## Calculated surface energy and mean nearest-neighbour distance of films that contain germanium

We look at 11 films that contain germanium in this table. The columns hold the surface energy and mean nearest-neighbour distance. Every value was calculated with SevenNet 0.13.0 using SevenNet-0.

```
crystal            crystal structure    film  surface energy (J/m²)  mean nearest-neighbour distance (Å)
TiGeSb(100)                   P4/nmm   5.5 Å                   1.01                                2.732
WGe2(001)                     I4/mmm  12.3 Å                   0.13                                2.651
CaNiGe(100)                   P4/nmm   8.3 Å                   0.73                                2.531
MnAlGe(100)                   P4/nmm   5.8 Å                   1.02                                2.486
MnNiGe(11-20)               P6_3/mmc   4.1 Å                   1.25                                2.479
Ag2GeTeS2(100)                  Imm2   4.1 Å                   0.16                                2.355
Si4Ge2SnC3(11-20)                R3m   7.0 Å                   0.67                                2.057
Si2GeC(100)                   Pmn2_1   9.7 Å                   0.70                                2.018
Si3GeC2(100)                      C2   5.0 Å                   1.00                                1.904
GeSnO4(001)                   P2_1/c  10.2 Å                   1.20                                1.889
GeO2(100)                     rutile   8.9 Å                   0.78                                1.873
```

In this table, knowing the surface energy of a crystal tells you little about its mean nearest-neighbour distance. The two are not clearly linked. For MnNiGe(11-20) the surface energy is 1.25 J/m². No crystal in the table goes above that. For WGe2(001) it is 0.13 J/m², and none goes below. Look at one pair: TiGeSb(100) and Si3GeC2(100). The surface energy hardly differs (1.01 J/m², 1.00 J/m²). The mean nearest-neighbour distance differs a good deal (2.732 Å, 1.904 Å).